For 16 point defects in crystals that contain chlorine, the gap between filled and empty levels and defect formation energy were computed with r2SCAN using GPAW, and the results are given in the table.

```
crystal	crystal structure	defect	gap between filled and empty levels (eV)	defect formation energy (eV)
YClO	P4/nmm	Y vacancy, cell of 23 atoms	0.21	14.197
BaClF	P4/nmm	Ba vacancy, cell of 23 atoms	0.00	12.569
Ba2BiSbCl2O4	Amm2	Bi-on-Ba antisite (site 2 of 2), cell of 30 atoms	0.60	6.225
YH2Cl	P6/mmm	Cl vacancy, cell of 31 atoms	0.00	4.794
BaCl2	Pnma	Cl vacancy (12-fold site), cell of 23 atoms	0.87	4.636
Li6VCl8	Fm-3m	Cl vacancy (5-fold site), cell of 29 atoms	1.43	4.469
LuYCl6	P-6	Cl vacancy (next to 8 Cl, 2 Lu and 1 Y), cell of 23 atoms	0.64	4.306
CaH2CClO3	C2/m	C interstitial, cell of 33 atoms	2.07	4.217
K2PdCl4	P4/mmm	Pd vacancy, cell of 27 atoms	0.00	3.939
RbNiCl3	P6_3/mmc	Cl vacancy, cell of 29 atoms	0.55	2.631
Cs2TeCl6	Fm-3m	Cl vacancy, cell of 35 atoms	1.01	2.038
KNaCl2	P4/mmm	K interstitial, cell of 33 atoms	0.00	1.920
AgCl	rock salt	Cl vacancy, cell of 31 atoms	0.00	0.941
Ag5PS4Cl2	Amm2	Ag vacancy (3-fold site), cell of 35 atoms	0.00	0.932
KCl	rock salt	Cl vacancy, cell of 31 atoms	0.71	0.423
Ba2TlPCl2	P-6m2	Cl-on-P antisite, cell of 24 atoms	0.32	-3.161
```

For the crystals listed, the gap between filled and empty levels varies without any clear dependence on the defect formation energy. Of the crystals listed, the Y vacancy in YClO has the highest defect formation energy, at 14.197 eV, and the Cl-on-P antisite in Ba2TlPCl2 has the lowest, at -3.161 eV.

All defects considered are neutral. Their energies are given for atoms exchanged with the pure elements.